## Crystals of space group P2/c that contain selenium: lattice parameter b and band gap

The table holds calculated lattice parameter b and band gap. It covers 6 crystals of space group P2/c that contain selenium. The calculations used PBEsol in VASP.

```
crystal,b (Å),band gap (eV)
Sn4TeSeS2,8.3958,0.000
Ca2Mg4Se3S3,7.7333,2.298
MgWSe4,7.5927,0.000
ZnWSe4,7.5428,0.000
LiGaSeS,7.2644,0.886
YTaSe4,6.8677,0.464
```

There is no clear link between the band gap and the lattice parameter b in these data. The lattice parameter b is largest for Sn4TeSeS2, 8.3958 Å, and smallest for YTaSe4, 6.8677 Å. The mean lattice parameter b is 7.7978 Å for the 3 crystals that contain sulfur, and 7.3344 Å for the rest.